Defect formation energy and outward shift of the neighbours of silver vacancies: calculated values

For 12 silver vacancies, I calculated the defect formation energy and outward shift of the neighbours with MACE-MPA-0 in MACE. The results are in the table below.

| crystal | crystal structure | defect | defect formation energy (eV) | mean outward shift of neighbours (Å) |
|---|---|---|---|---|
| LaAgO2 | P6_3/mmc | Ag vacancy, cell of 31 atoms | 0.78 | 0.168 |
| AlAg | WC type | Ag vacancy, +0.8% biaxial strain in the (0001) plane, cell of 35 atoms | 0.55 | -0.060 |
| SrAg2Ge2 | I4/mmm | Ag vacancy, cell of 24 atoms | 0.72 | -0.100 |
| TaAgO3 | R-3c | Ag vacancy, cell of 39 atoms | 0.06 | 0.049 |
| Cu3Ag | Cu3Au type | Ag vacancy, cell of 31 atoms | 0.99 | -0.078 |
| InAg9SnSb | P4mm | Ag vacancy (next to 8 Ag and 4 Sb), cell of 23 atoms | 0.37 | -0.044 |
| Cu3AgO2 | R-3m | Ag vacancy, cell of 23 atoms | -0.12 | -0.189 |
| KAg3Se2 | C2/m | Ag vacancy (next to 6 Ag and 3 Se), cell of 35 atoms | 0.28 | -0.068 |
| MgAlAg2 | Heusler | Ag vacancy, cell of 31 atoms | 0.58 | -0.100 |
| AgW3 | P2/m | Ag vacancy, cell of 23 atoms | 0.58 | -0.064 |
| Zn3Ag3Ge2 | Pmm2 | Ag vacancy (site 1 of 2), cell of 31 atoms | 0.24 | -0.058 |
| Ni2CuAg3Sn2 | Amm2 | Ag vacancy (next to 4 Ag, 4 Ni and 4 Sn), cell of 31 atoms | 0.21 | -0.065 |

- There is no evident connection between the outward shift of the neighbours and the defect formation energy among these crystals.
- The outward shift of the neighbours ranges from -0.189 Å for the Ag vacancy in Cu3AgO2 to 0.168 Å for the Ag vacancy in LaAgO2.
- The mean outward shift of the neighbours is 0.009 Å for the 3 crystals that contain oxygen, against -0.071 Å for the rest.

The defects in question are neutral. In computing their energies, atoms are taken to be exchanged with the pure elements.